### Calculated density and volume per atom across crystals of space group P4mm

We run VASP with rev-vdW-DF2 on 8 crystals of space group P4mm and report their calculated density and volume per atom in the table. The mean atomic mass does not come from the calculations but follows from the formula.

| crystal | mean atomic mass (u) | density (g/cm³) | volume per atom (Å³) |
|---|---|---|---|
| ZnCdGeO3 | 49.7 | 5.633 | 14.7 |
| Zn2Cd3Sn3O8 | 59.5 | 6.022 | 16.4 |
| MgZn2Sn3O6 | 50.6 | 4.841 | 17.4 |
| W4PI | 148.9 | 13.578 | 18.2 |
| Zn3CdS4 | 54.6 | 4.291 | 21.1 |
| Cd4TeSe2S | 95.9 | 6.630 | 24.0 |
| PbSnS2 | 97.5 | 6.360 | 25.4 |
| SnPbSe2 | 121.0 | 7.181 | 28.0 |

Crystals with a higher mean atomic mass mostly have a higher density as well. An exception is Zn3CdS4, whose mean atomic mass of 54.6 u is higher than that of ZnCdGeO3 (49.7 u), while its density, 4.291 g/cm³, is lower than that of ZnCdGeO3, 5.633 g/cm³.

Although the atoms of Zn3CdS4 are heavier than those of ZnCdGeO3, Zn3CdS4 has the lower density. Density is mean atomic mass over volume per atom, and the volume per atom of Zn3CdS4 (21.1 Å³) exceeds that of ZnCdGeO3 (14.7 Å³). For the 4 crystals that contain zinc, the mean density is 5.197 g/cm³, while the remaining crystals average 8.437 g/cm³. The density reaches its maximum for W4PI (13.578 g/cm³) and its minimum for Zn3CdS4 (4.291 g/cm³).